# Computed surface energy and band gap for films with (110) faces that contain oxygen

This table gathers surface energy and band gap for 12 films with (110) faces that contain oxygen. All of them came from PBEsol calculations run in Quantum ESPRESSO.

| crystal | crystal structure | film | surface energy (J/m²) | band gap (eV) |
|---|---|---|---|---|
| ScPO4(110) | I4_1/amd | 7.0 Å | 0.898 | 4.2 |
| TiO2(110) | I4_1/amd | 5.3 Å | 1.065 | 2.9 |
| In2O3(110) | C2/m | 6.4 Å | 0.895 | 1.3 |
| Y2Si2O7(110) | C2/m | 5.4 Å | 1.143 | 3.8 |
| LaO(110) | rock salt | 5.4 Å | 1.510 | 0.0 |
| ZrSiO4(110) | F-43m | 5.8 Å | 1.407 | 1.2 |
| Zn2CdO3(110) | I4/mmm | 6.7 Å | 0.545 | 0.3 |
| AlGaO3(110) | C2/m | 8.7 Å | 1.655 | 2.7 |
| Zn2GeO4(110) | I-42d | 12.6 Å | 0.907 | 2.0 |
| MgO(110) | rock salt | 11.9 Å | 2.322 | 2.2 |
| LaSO(110) | Cmce | 5.4 Å | 0.970 | 2.1 |
| Ba2LiReO6(110) | Fm-3m | 11.4 Å | 0.640 | 1.8 |

Across these crystals, the band gap and the surface energy appeared to vary independently. The largest band gap belonged to ScPO4(110) (4.2 eV), the smallest to LaO(110) (0.0 eV).